Crystals of three elements and their calculated band gap, effective hole mass and effective electron mass

For 11 crystals of three elements, the band gap, effective hole mass and effective electron mass given below were obtained from mTASK calculations performed with VASP 6.6.1. Structural relaxation had been carried out beforehand using r2SCAN. The mean atomic mass is not a calculated quantity but follows directly from the chemical formula.

```json
[
  {"crystal": "ZnMoN2", "structure": "P6_3/mmc", "band gap (eV)": 0.613, "hole mass (mₑ)": 0.757, "electron mass (mₑ)": 0.514, "mean atomic mass (u)": 47.3},
  {"crystal": "CuInS2", "structure": "P-4m2", "band gap (eV)": 0.941, "hole mass (mₑ)": 0.440, "electron mass (mₑ)": 0.168, "mean atomic mass (u)": 60.6},
  {"crystal": "CdSnP2", "structure": "P-4m2", "band gap (eV)": 0.972, "hole mass (mₑ)": 0.201, "electron mass (mₑ)": 0.102, "mean atomic mass (u)": 73.3},
  {"crystal": "ZnCd2O3", "structure": "Cmc2_1", "band gap (eV)": 1.209, "hole mass (mₑ)": 0.552, "electron mass (mₑ)": 0.181, "mean atomic mass (u)": 56.4},
  {"crystal": "CoPtBr6", "structure": "R-3", "band gap (eV)": 1.295, "hole mass (mₑ)": 2.084, "electron mass (mₑ)": 0.975, "mean atomic mass (u)": 91.7},
  {"crystal": "LiTaO2", "structure": "P6_3/mmc", "band gap (eV)": 2.370, "hole mass (mₑ)": 0.661, "electron mass (mₑ)": 1.450, "mean atomic mass (u)": 55.0},
  {"crystal": "NaTaO2", "structure": "P6_3/mmc", "band gap (eV)": 2.382, "hole mass (mₑ)": 0.692, "electron mass (mₑ)": 1.453, "mean atomic mass (u)": 59.0},
  {"crystal": "Al2SeS2", "structure": "Imm2", "band gap (eV)": 2.849, "hole mass (mₑ)": 0.864, "electron mass (mₑ)": 0.414, "mean atomic mass (u)": 39.4},
  {"crystal": "Al2CO", "structure": "I-42d", "band gap (eV)": 2.920, "hole mass (mₑ)": 1.268, "electron mass (mₑ)": 0.351, "mean atomic mass (u)": 20.5},
  {"crystal": "Sn2SO3", "structure": "R-3m", "band gap (eV)": 3.441, "hole mass (mₑ)": 2.720, "electron mass (mₑ)": 0.379, "mean atomic mass (u)": 52.9},
  {"crystal": "ZnSiO3", "structure": "R3c", "band gap (eV)": 5.719, "hole mass (mₑ)": 1.867, "electron mass (mₑ)": 0.348, "mean atomic mass (u)": 28.3}
]
```

In general, a larger effective hole mass is accompanied by a larger band gap. An exception is ZnMoN2: its effective hole mass (0.757 mₑ) is larger than that of ZnCd2O3 (0.552 mₑ), yet its band gap (0.613 eV) is smaller than that of ZnCd2O3 (1.209 eV). The effective hole mass ranges from 0.201 mₑ for CdSnP2 to 2.720 mₑ for Sn2SO3.